Crystals of space group P4/nmm that contain bismuth and their longitudinal speed of sound and lattice parameter c

The table holds calculated longitudinal speed of sound and lattice parameter c. It covers 6 crystals of space group P4/nmm that contain bismuth. The calculations used PET-OMAD-S in UPET 0.3.1.

| crystal | longitudinal speed of sound (km/s) | c (Å) |
|---|---|---|
| CsMgBi | 2.4 | 8.99 |
| NaMgBi | 2.9 | 7.78 |
| KMgBi | 2.8 | 8.34 |
| TaSiBi | 4.2 | 8.37 |
| KCdBi | 2.4 | 8.38 |
| RbMgBi | 2.6 | 8.61 |

Series: NaMgBi 2.9 km/s, KMgBi 2.8 km/s, RbMgBi 2.6 km/s, CsMgBi 2.4 km/s. One element is replaced by the next one down its group. Each time the longitudinal speed of sound drops. The longitudinal speed of sound and the lattice parameter c tend to move in opposite directions. A higher longitudinal speed of sound usually comes with a smaller lattice parameter c. An exception: TaSiBi has a higher longitudinal speed of sound than NaMgBi (4.2 km/s against 2.9 km/s). Its lattice parameter c is larger all the same (8.37 Å against 7.78 Å).